Computed volume per atom and density across crystals of two elements

Calculated volume per atom and density are given for 10 crystals of two elements, using PBE+D3 as implemented in ABINIT 10.8.3. Mean atomic mass is derived from composition, not from the calculations.

\begin{tabular}{lrrrr}
\hline
crystal & structure & volume per atom (Å³) & density (g/cm³) & mean atomic mass (u) \\
\hline
LiO & P4/mmm & 7.2 & 2.66 & 11 \\
CrB2 & P6/mmm & 7.5 & 5.43 & 25 \\
TiSi2 & Cmcm & 13.8 & 4.16 & 35 \\
TiAs & zinc blende & 23.4 & 4.35 & 61 \\
AlRu & CsCl type & 13.1 & 8.09 & 64 \\
TiRh & P4/mmm & 14.4 & 8.68 & 75 \\
CdSe & wurtzite & 28.6 & 5.56 & 96 \\
PdTe & NiAs type & 21.6 & 9.01 & 117 \\
PdTe2 & CdI2 type & 24.2 & 8.28 & 121 \\
TaRu & P4/mmm & 15.5 & 15.11 & 141 \\
\hline
\end{tabular}

The highest density in the table belongs to TaRu (15.11 g/cm³), the lowest to LiO (2.66 g/cm³). In general, density and mean atomic mass rise together in this set.

An exception is CrB2, whose density of 5.43 g/cm³ exceeds that of TiSi2 (4.16 g/cm³), yet whose mean atomic mass (25 u) is lower than that of TiSi2 (35 u). TiSi2 is less dense than CrB2 despite its heavier atoms because each atom takes up more room, 13.8 Å³ against 7.5 Å³. Density is mean atomic mass divided by volume per atom, so the larger volume accounts for the difference.